**Calculated ionisation energy and electron affinity across sheets that contain sulfur**

Below are 11 sheets that contain sulfur. For each one the table gives the ionisation energy and electron affinity, as calculated with HSE06@PBE in GPAW 26.7.0. Before these calculations, the crystal structures were relaxed with r2SCAN+D3(BJ).

```
crystal                  form  ionisation energy (eV)  electron affinity (eV)
Sb2S2O           single layer                     5.9                   3.113
W2Se3S           single layer                     5.3                   3.252
GaS        parallel, S over S                     6.6                   3.537
SiS2                 4 layers                     6.3                   3.621
HfS2             single layer                     6.9                   4.705
ZrHfS4           single layer                     7.0                   4.737
Sn2SeS3              2 layers                     6.8                   4.900
SnS2             single layer                     7.3                   4.908
ZrHfSn2S8        single layer                     7.2                   4.923
GeSnSe2S2            2 layers                     6.3                   5.433
HfSn3S8              2 layers                     7.4                   5.550
```

Crystals with a higher ionisation energy tend to have a larger electron affinity as well, though there are exceptions. Exceptions exist. For ZrHfS4, the ionisation energy is 7.0 eV and the electron affinity 4.737 eV, for GeSnSe2S2 they are 6.3 eV and 5.433 eV, so the ionisation energy of ZrHfS4 is higher while its electron affinity is smaller.

The table spans ionisation energy values from 5.3 eV for W2Se3S up to 7.4 eV for HfSn3S8. On average, the ionisation energy is 7.1 eV for the 4 crystals that contain hafnium, and 6.4 eV for the others.